This table holds the density, minimum direct gap and formation energy of 14 crystals of space group R3m. The numbers come from r2SCAN+D3(BJ) calculations run in GPAW 26.7.0. No calculation is needed for the mean atomic mass. The formula gives it.

```
crystal	density (g/cm³)	minimum direct gap (eV)	mean atomic mass (u)	formation energy (eV/atom)
WS2	7.7	1.980	83	-1.0108
GaS	3.9	2.210	51	-0.8363
WSeS	8.5	1.839	98	-0.8126
MgCdTe2	4.8	1.910	98	-0.7767
ZnCdSe2	5.5	1.234	84	-0.7529
Mg2SbI	3.5	0.734	74	-0.6475
Al2TeSe	3.9	1.852	65	-0.5909
Ga2TeS	4.8	0.985	75	-0.5565
Ga2AsP	4.8	1.534	61	-0.4656
AlGaSbAs	4.8	0.965	73	-0.3589
BiSbSe3	6.7	0.378	114	-0.3479
BiSbTeSe2	6.9	0.778	123	-0.2649
SiP	2.4	2.204	30	-0.1683
SiPbAs2	5.5	0.501	96	0.0474
```

Crystals with a higher density tend to have a higher mean atomic mass as well. Compare WS2 (density 7.7 g/cm³, mean atomic mass 83 u) with MgCdTe2 (density 4.8 g/cm³, mean atomic mass 98 u). WS2 has the higher density, yet the lower mean atomic mass. MgCdTe2 is less dense than WS2 because its atoms take up more room (33.735 Å³ against 17.927 Å³). This outweighs their higher mass. Density is mean atomic mass divided by volume per atom.